Crystals of space group P3m1: elastic constant C12 and lattice parameter a

The table below collects the elastic constant C12 and lattice parameter a of 12 crystals of space group P3m1, all of them calculated with vdW-DF-cx in SIESTA.

| crystal | C12 (GPa) | a (Å) |
|---|---|---|
| Zn2IN | 49.2 | 3.6287 |
| PtSeS | 64.9 | 3.6770 |
| CdSn2Se2S | 42.7 | 4.1475 |
| ZnCdTe2 | 37.2 | 4.4739 |
| ZnCdSe2 | 45.2 | 4.1739 |
| CdZnS2 | 55.1 | 3.9740 |
| SnSeS | 28.4 | 3.7992 |
| Zn2BrN | 72.8 | 3.5021 |
| MgZnSe2 | 40.4 | 4.1437 |
| Sn2PbSe2S | 28.9 | 4.2514 |
| SrCdSnH2 | 40.4 | 4.7859 |
| Zn2NCl | 73.9 | 3.4409 |

Comparing the elastic constant C12 with the lattice parameter a, one finds that a higher elastic constant C12 goes with a smaller lattice parameter a in most of the table. Compare ZnCdSe2 and SnSeS. Although the elastic constant C12 of ZnCdSe2 is higher (45.2 GPa against 28.4 GPa), its lattice parameter a (4.1739 Å) is larger than the 3.7992 Å of SnSeS. The comparison of SrCdSnH2 with Sn2PbSe2S also runs against the trend. With an elastic constant C12 of 40.4 GPa, SrCdSnH2 exceeds the 28.9 GPa of Sn2PbSe2S and thus has the higher elastic constant C12, but its lattice parameter a (4.7859 Å) is larger than the value of 4.2514 Å obtained for Sn2PbSe2S. Among the 3 crystals that contain nitrogen, the elastic constant C12 is 65.3 GPa on average, while the remaining crystals give a mean of 42.6 GPa. The highest elastic constant C12 in the table belongs to Zn2NCl and the lowest to SnSeS, the two values being 73.9 GPa and 28.4 GPa.